The table below collects the effective electron mass, band gap and effective hole mass for 9 crystals that contain gallium, computed with PBEsol+D3(BJ) in SIESTA. Before any of these calculations, the crystal structures had been relaxed with PBEsol, which is another method. Unlike the other columns, the mean atomic mass follows from the formula alone.

| crystal | electron mass (mₑ) | mean atomic mass (u) | band gap (eV) | hole mass (mₑ) |
|---|---|---|---|---|
| Al2GaInO6 (Cm) | 0.29 | 33.5 | 2.1 | 3.90 |
| AlGa6InN8 (Cm) | 0.17 | 42.0 | 1.6 | 0.52 |
| NaGaTe2 (I-42d) | 0.19 | 87.0 | 1.5 | 0.36 |
| Al2GaP2N (I-4m2) | 0.12 | 33.3 | 0.3 | 0.25 |
| AlGa2InP4 (Pm) | 0.16 | 50.6 | 1.2 | 0.24 |
| AlGa7P8 (P-4m2) | 0.32 | 47.7 | 1.4 | 0.22 |
| Al3GaInAs5 (Imm2) | 0.08 | 64.0 | 1.0 | 0.17 |
| GaCuTe2 (I-42d) | 0.05 | 97.1 | 0.5 | 0.12 |
| GaAgTe2 (I-42d) | 0.04 | 108.2 | 0.4 | 0.10 |

As a rough rule in this table, a larger effective electron mass goes along with a larger band gap, with some exceptions. One exception is Al2GaP2N against GaCuTe2: Al2GaP2N has the larger effective electron mass (0.12 mₑ against 0.05 mₑ), yet its band gap is smaller, 0.3 eV against 0.5 eV.

If we look down the band gap column, Al2GaInO6 has the largest band gap, 2.1 eV, while Al2GaP2N has the smallest band gap, 0.3 eV. Here's one grouping: 4 crystals that contain indium, with a mean band gap of 1.5 eV, and the others, with a mean of 0.8 eV.

Calculations like these do not tell us whether every one of these crystals can actually be made, and some exist only on paper.